Crystals of space group P-1: volume per atom and density

Here are the volume per atom and density for 15 crystals of space group P-1. All values were calculated with PBE, using the unnamed code.

| crystal | volume per atom (Å³) | density (g/cm³) |
|---|---|---|
| I | 59.19 | 3.560 |
| Bi6Te | 35.78 | 9.160 |
| WCl4F2 | 32.23 | 2.677 |
| CuSb5 | 28.45 | 6.541 |
| Hg3H2 | 26.13 | 7.673 |
| Mg | 23.24 | 1.737 |
| Sc4Si | 21.88 | 3.156 |
| Ga | 19.08 | 6.068 |
| YAuC2N2 | 16.19 | 5.778 |
| Zn | 15.61 | 6.955 |
| SnO3 | 14.12 | 4.901 |
| Zr3O8 | 12.71 | 4.771 |
| TiTaAlWC4 | 10.36 | 9.772 |
| VAl4N5 | 8.55 | 4.447 |
| AlH5 | 7.24 | 1.224 |

Knowing the volume per atom of one of these crystals doesn't tell you much about its density. Dividing the mean atomic mass (in u) by the volume per atom (in Å³) and multiplying by 1.6605 gives the density in g/cm³. Of all the crystals here, I has the largest volume per atom (59.19 Å³), while AlH5 has the smallest (7.24 Å³).